Below, the mean nearest-neighbour distance and Young's modulus are listed for 9 crystals of space group R3m that contain selenium. These values were obtained from calculations with r2SCAN+D3(BJ) in VASP.

| crystal | mean nearest-neighbour distance (Å) | Young's modulus (GPa) |
|---|---|---|
| WSe2 | 2.5304 | 90.26 |
| BiSbSe3 | 2.8569 | 53.93 |
| GaInSe2 | 2.5547 | 49.39 |
| AlSe | 2.4415 | 46.57 |
| Al2TeSe | 2.5443 | 41.53 |
| Ga2TeSe | 2.4962 | 41.08 |
| InSe | 2.6441 | 38.16 |
| In2TeSe | 2.7419 | 35.00 |
| SeCO | 1.3453 | 11.22 |

Of all crystals listed, WSe2 has the highest Young's modulus, at 90.26 GPa, and SeCO the lowest, at 11.22 GPa. In this table, the mean nearest-neighbour distance does not follow the Young's modulus in any clear way. When one element is exchanged for heavier members of the same group, as in Al2TeSe 41.53 GPa, Ga2TeSe 41.08 GPa, In2TeSe 35.00 GPa, the Young's modulus falls at each step.